## Calculated maximum zone-centre phonon frequency without LO shift, density and mean nearest-neighbour distance of crystals that contain gallium

The table lists the maximum zone-centre phonon frequency without LO shift, density and mean nearest-neighbour distance of 6 crystals that contain gallium, calculated with optB88-vdW in VASP 6.6.1. The mean atomic mass listed in the table follows from the formula of each crystal rather than from the computed results.

```
crystal       structure  mean atomic mass (u)  max. phonon at Γ, no LO shift (cm⁻¹)  density (g/cm³)  mean nearest-neighbour distance (Å)
GaBP2             P-4m2                 35.62                                   658            3.712                               2.1251
GaN               P-6m2                 41.87                                   707            5.033                               1.8622
GaAs        zinc blende                 72.32                                   252            5.079                               2.4857
Ga2InSbAs2         P3m1                 87.64                                   239            5.263                               2.5402
GaSb        zinc blende                 95.74                                   209            5.327                               2.6862
GaAgO2             R-3m                 52.40                                   639            7.063                               2.0393
```

For most crystals in the table, a higher maximum zone-centre phonon frequency without LO shift is accompanied by a smaller mean nearest-neighbour distance. An exception to this tendency is GaBP2: its maximum zone-centre phonon frequency without LO shift is higher than that of GaAgO2 (658 cm⁻¹ against 639 cm⁻¹), yet its mean nearest-neighbour distance is larger (2.1251 Å against 2.0393 Å).